Minimum direct gap and mean nearest-neighbour distance of crystals that contain boron

Table of minimum direct gap and mean nearest-neighbour distance for 9 crystals that contain boron. The calculations were done in SIESTA 5.4.2 with vdW-DF. The mean atomic mass is not a calculated result. It follows directly from the formula.

```
crystal  structure  minimum direct gap (eV)  mean atomic mass (u)  mean nearest-neighbour distance (Å)
NaBS2          R3m                    0.452                    24                                 2.09
ScBN2         Pmma                    1.357                    21                                 1.63
LiBS2          R3m                    0.934                    20                                 2.01
B2PN         P-6m2                    0.652                    17                                 1.71
AlBN2         Cmm2                    2.693                    16                                 1.55
AlBN2         P3m1                    5.097                    16                                 1.66
AlBN2        P-3m1                    2.084                    16                                 1.67
AlB3N4       P-43m                    3.997                    14                                 1.66
AlB5N6        Amm2                    3.242                    14                                 1.49
```

In most cases the crystal with the larger minimum direct gap has the smaller mean nearest-neighbour distance. Compare AlBN2 (P3m1) with AlBN2 (Cmm2): minimum direct gap is 5.097 eV and 2.693 eV, mean nearest-neighbour distance is 1.66 Å and 1.55 Å. So AlBN2 (P3m1) has the larger minimum direct gap but the larger mean nearest-neighbour distance. The mean nearest-neighbour distance runs from 1.49 Å for AlB5N6 up to 2.09 Å for NaBS2.